Computed maximum atomic spin moment and maximum gap near the Fermi level for point defects in crystals that contain tin

The table lists the maximum atomic spin moment and maximum gap near the Fermi level of 9 point defects in crystals that contain tin. All values were calculated with PBE in CP2K.

| crystal | crystal structure | defect | max. spin moment of an atom (μB) | max. gap near the Fermi level (eV) |
|---|---|---|---|---|
| CaSiSnO5 | C2/c | Al-doped, cell of 32 atoms | 0.3 | 3.15 |
| Ba2ZrSnO6 | P4/mmm | V-doped, cell of 40 atoms | 1.1 | 1.44 |
| HfGe2SnO8 | I-4 | Al-doped, cell of 48 atoms | 0.1 | 2.06 |
| KSn2Cl5 | I4/mcm | Cl vacancy (1-fold site), cell of 31 atoms | 0.7 | 1.74 |
| Ba2TiSnO6 | Fm-3m | Fe-doped, cell of 40 atoms | 3.4 | 0.85 |
| Si3SnC4 | P3m1 | Sc-doped, +1.5% biaxial strain in the (0001) plane, cell of 32 atoms | 0.2 | 1.81 |
| HfSi2SnO8 | I-4m2 | V-doped, cell of 48 atoms | 1.1 | 1.04 |
| Cs2SnCl6 | Fm-3m | Cs vacancy, cell of 35 atoms | 0.0 | 2.59 |
| Si3SnO8 | C2/m | 6.25% N | 1.0 | 1.38 |

- At 3.4 μB, the maximum atomic spin moment of Fe-doped Ba2TiSnO6 is the largest in the set. The maximum atomic spin moment of the Cs vacancy in Cs2SnCl6 is the smallest, at 0.0 μB.
- In general, a larger maximum atomic spin moment goes with a smaller maximum gap near the Fermi level, with some exceptions.
- Compare Al-doped CaSiSnO5 and Al-doped HfGe2SnO8. The maximum atomic spin moment is 0.3 μB for Al-doped CaSiSnO5 and 0.1 μB for Al-doped HfGe2SnO8. The maximum gap near the Fermi level of Al-doped CaSiSnO5, 3.15 eV, is nevertheless larger than that of Al-doped HfGe2SnO8, 2.06 eV.